The following values of maximum zone-centre phonon frequency without LO shift and formation energy were calculated for 12 crystals of space group P-6m2 that contain tin with SevenNet-l3i5, using SevenNet.

| crystal | max. phonon at Γ, no LO shift (cm⁻¹) | formation energy (eV/atom) |
|---|---|---|
| In2CdSnO6 | 640 | -1.2959 |
| Cu2AuSn | 244 | 0.0792 |
| SrSn2PbO6 | 581 | -1.5205 |
| GaFe6Sn | 236 | -0.0906 |
| Al2CdSnO6 | 710 | -1.5716 |
| ZnCr4SnC2 | 659 | -0.0997 |
| Ni2AuSn | 266 | -0.0011 |
| Ni4SiSn | 301 | -0.2762 |
| CdAuSn2 | 117 | -0.0674 |
| Mn3Fe3Sn2 | 272 | 0.0400 |
| Ti3Mn3Sn2 | 241 | -0.1662 |
| Ga2CdSnO6 | 634 | -1.1890 |

At 710 cm⁻¹, the maximum zone-centre phonon frequency without LO shift of Al2CdSnO6 is the highest in the set. That of CdAuSn2, 117 cm⁻¹, is the lowest. Crystals with a higher formation energy tend to have a lower maximum zone-centre phonon frequency without LO shift. The tendency does not hold for Cu2AuSn and CdAuSn2. The formation energy of Cu2AuSn is higher, 0.0792 eV/atom against -0.0674 eV/atom, but its maximum zone-centre phonon frequency without LO shift, 244 cm⁻¹, is higher than that of CdAuSn2, 117 cm⁻¹. ZnCr4SnC2 and SrSn2PbO6 form a further exception: ZnCr4SnC2 has the higher formation energy (-0.0997 eV/atom against -1.5205 eV/atom), yet its maximum zone-centre phonon frequency without LO shift is higher than that of SrSn2PbO6 (659 cm⁻¹ against 581 cm⁻¹). The mean maximum zone-centre phonon frequency without LO shift is 641 cm⁻¹ among the 4 crystals that contain oxygen and 292 cm⁻¹ among the others. The results do not indicate which of these crystals can actually be made. Some of them have so far only been proposed on paper.